**Point defects in crystals that contain boron and their outward shift of the neighbours, defect formation energy and maximum atomic spin moment**

I calculated the outward shift of the neighbours, defect formation energy and maximum atomic spin moment of 8 point defects in crystals that contain boron with PBE, running VASP, and set out the values in the table below.

```
crystal     crystal structure                                                                 defect  mean outward shift of neighbours (Å)  defect formation energy (eV)  max. spin moment of an atom (μB)
B3PN2                      Cm                              P vacancy (site 2 of 2), cell of 35 atoms                                 -0.15                           2.1                               0.2
VMnB4                    Pmmm                                           Mn vacancy, cell of 23 atoms                                 -0.03                           1.2                               2.1
Zr2Co21B6               Fm-3m                            Co vacancy (12-fold site), cell of 28 atoms                                  0.00                           1.2                               1.3
Mg3FeB8                  Cmmm                             Mg vacancy (site 1 of 2), cell of 23 atoms                                  0.05                           1.9                               1.7
MnB2                   P6/mmm                                     Mn-on-B antisite, cell of 24 atoms                                  0.11                           4.5                               2.1
InBSbP                    R3m                                            P vacancy, cell of 27 atoms                                  0.14                           1.7                               0.2
RbBe2BO3F2                R32                                           Be vacancy, cell of 35 atoms                                  0.17                          10.0                               0.3
BN                   wurtzite  B vacancy, +2.4% biaxial strain in the (0001) plane, cell of 47 atoms                                  0.17                           7.5                               0.4
```

On the whole, crystals with a larger outward shift of the neighbours also have a higher defect formation energy, although the rule is not without exceptions. I note an exception in the Co vacancy in Zr2Co21B6 and the P vacancy in B3PN2. Although the Co vacancy in Zr2Co21B6 has a larger outward shift of the neighbours (0.00 Å) than the P vacancy in B3PN2 (-0.15 Å), its defect formation energy of 1.2 eV is lower than the 2.1 eV found for the P vacancy in B3PN2. I treat all defects as neutral, and I give their energies for atoms exchanged with the pure elements.